# Crystals that contain tellurium: elastic constant C33, elastic constant C12 and minimum optical phonon frequency

Values of elastic constant C33, elastic constant C12 and minimum optical phonon frequency for 21 crystals that contain tellurium are given below. They were computed with the unnamed plane-wave code using PBEsol.

```
crystal,structure,C33 (GPa),C12 (GPa),min. optical phonon at Γ (cm⁻¹)
BaMo3Te3,P6_3/m,195.4,35.11,54.67
PtPbTeSe,P4/mmm,176.3,99.48,-66.03
La2BiTe,I4_1/amd,148.2,11.37,46.94
La4InTe3,I4/mmm,146.2,13.48,52.24
Pt4GeTe5,R-3m,133.7,72.27,44.84
Cu6TeSeS4,P3m1,128.6,78.90,26.08
Pb3Te2S,I4/mmm,127.0,50.24,-75.34
GeSn4Te5,I4,112.3,19.50,28.52
Zn2TeSe,R3m,104.4,38.00,45.75
Zn5CdTe5S,P3m1,101.2,37.46,23.39
Zn2Cd3Te5,R3m,79.2,31.38,22.29
Hg3Te2S,P3m1,76.2,34.80,17.02
Zn3Te2Se,I-4m2,74.7,25.81,50.68
Cu3SbTe4,I-42m,73.3,50.00,49.15
KNaGa2Te4,I422,65.8,18.29,50.31
Mg3Te2Se,P3m1,64.1,30.05,22.85
Mg3Hg3Te4Se2,P3m1,64.0,33.94,13.97
InAuTe2,I-42d,62.6,43.98,21.88
CdAu2SnTe4,I-42m,60.1,44.97,18.03
MgCdTe2,I-42d,49.2,33.24,39.37
GaInCdTe4,I-4,42.3,23.09,46.85
```

The largest value of elastic constant C33 belongs to BaMo3Te3 (195.4 GPa), the smallest to GaInCdTe4 (42.3 GPa). There is no evident relation between elastic constant C33 and minimum optical phonon frequency among these crystals. In the phonon tables, imaginary frequencies are listed as negative numbers. Any such entry indicates that the structure is not stable in this form.